**Calculated net spin moment per atom and degree of spin polarisation near the Fermi level of crystals of space group P-6m2**

Set: 13 crystals of space group P-6m2. Quantities: net spin moment per atom and degree of spin polarisation near the Fermi level. Source: r2SCAN calculations in the unnamed plane-wave code. Geometry relaxation was done separately, using PBE. The mean atomic mass was not computed in these runs. It is set by the composition.

| crystal | net moment per atom (μB) | mean atomic mass (u) | degree of spin polarisation (%) |
|---|---|---|---|
| Co3Ge2 | 0.6 | 64 | 56 |
| Co4PtGe | 1.2 | 84 | 66 |
| Sc2Ni2I3N3 | 0.3 | 63 | 0 |
| Mn6SnBi | 2.3 | 82 | 14 |
| Ru4SiGe | 0.4 | 84 | 48 |
| Co3Cu5 | 0.7 | 62 | 60 |
| Cr3Fe3Ge2 | 0.9 | 59 | 14 |
| Mn3Fe3Sn2 | 2.1 | 71 | 34 |
| Sc2Fe2N3Cl3 | 0.8 | 35 | 58 |
| Sc2Co2N3Cl3 | 0.5 | 36 | 71 |
| Co4GeSn | 0.7 | 71 | 75 |
| La2Mn2N3Cl3 | 0.8 | 54 | 12 |
| Ca3TiAs2C | 0.2 | 47 | 13 |

- The degree of spin polarisation near the Fermi level spans from 0 % for Sc2Ni2I3N3 to 75 % for Co4GeSn.
- In this set, the mean atomic mass does not follow the degree of spin polarisation near the Fermi level.
- Mean degree of spin polarisation near the Fermi level: 66 % for the 5 crystals that contain cobalt, 24 % for the others.